Mean nearest-neighbour distance, work function and band gap of films that contain sodium

For each of 9 films that contain sodium, the mean nearest-neighbour distance, work function and band gap were calculated with PBEsol, using Quantum ESPRESSO 7.5, and are entered in the table.

| crystal | crystal structure | film | mean nearest-neighbour distance (Å) | work function (eV) | band gap (eV) |
|---|---|---|---|---|---|
| NaRhO2(11-20) | R-3m | 7.8 Å | 2.09 | 3.6 | 0.0 |
| Na2Pt(10-10) | P6_3/mmc | 12.7 Å | 2.76 | 2.3 | 0.0 |
| NaCa2MgSi2(010) | – | 9 Å, Na at the surface | 2.82 | 2.9 | 0.0 |
| Na2LiSbO4(11-20) | P-6m2 | 7.2 Å | 1.98 | 4.3 | 0.0 |
| Na3Bi(110) | – | 13 Å, Na at the surface | 3.20 | 3.5 | 0.0 |
| NaCrSe2(11-20) | R-3m | 7.4 Å | 2.55 | 4.1 | 0.0 |
| Ba3NaN(11-20) | P6_3/mmc | 8.3 Å | 2.97 | 2.6 | 0.0 |
| Na2HgSn(110) | F-43m | 5.1 Å | 2.97 | 2.7 | 0.0 |
| NaNiO2(100) | C2/m | 7.5 Å | 1.94 | 5.7 | 0.0 |

Na3Bi(110) has the largest mean nearest-neighbour distance, at 3.20 Å. NaNiO2(100) has the smallest, at 1.94 Å. There is a general tendency here for a larger mean nearest-neighbour distance to go with a smaller work function. The trend fails for Na3Bi(110) and Na2Pt(10-10). Although the mean nearest-neighbour distance of Na3Bi(110) is larger (3.20 Å, against 2.76 Å), its work function is larger, at 3.5 eV against 2.3 eV.